### Table of longitudinal speed of sound, Poisson's ratio, volume per atom and Debye temperature for crystals of two elements

We calculated the longitudinal speed of sound, Poisson's ratio, volume per atom and Debye temperature of 12 crystals of two elements with PET-OMat-S, using UPET, and the results are given below.

| crystal | structure | longitudinal speed of sound (km/s) | Poisson's ratio | volume per atom (Å³) | elastic Debye temperature (K) |
|---|---|---|---|---|---|
| FeN | zinc blende | 7.320 | 0.396 | 9.4 | 483.81 |
| Ti3Ag | Cu3Au type | 4.664 | 0.381 | 17.2 | 266.74 |
| AlCu3 | Cu3Au type | 5.003 | 0.329 | 12.4 | 364.26 |
| Al3Pt5 | Cmmm | 4.534 | 0.322 | 14.8 | 315.37 |
| MnCo2 | Fmmm | 4.775 | 0.311 | 11.3 | 371.23 |
| MnFe3 | Fm-3m | 5.829 | 0.308 | 11.2 | 456.73 |
| ThGa | Cmcm | 3.569 | 0.297 | 25.9 | 215.55 |
| MnPt | P4/mmm | 4.093 | 0.294 | 15.0 | 298.10 |
| NbRh3 | Cu3Au type | 6.117 | 0.262 | 14.8 | 468.44 |
| ZrIr3 | Cu3Au type | 5.145 | 0.253 | 15.7 | 390.54 |
| AlN | P6_3/mmc | 10.224 | 0.251 | 9.9 | 907.09 |
| SrAl2 | cubic Laves | 5.710 | 0.140 | 23.7 | 420.16 |

ThGa had the largest volume per atom, 25.9 Å³, and FeN the smallest, 9.4 Å³. On the whole, the Debye temperature fell as the volume per atom rose, though not in every case. A counterexample was SrAl2 compared with Al3Pt5. Its volume per atom of 23.7 Å³ exceeded the 14.8 Å³ of Al3Pt5, but its Debye temperature of 420.16 K was higher than the 315.37 K of Al3Pt5.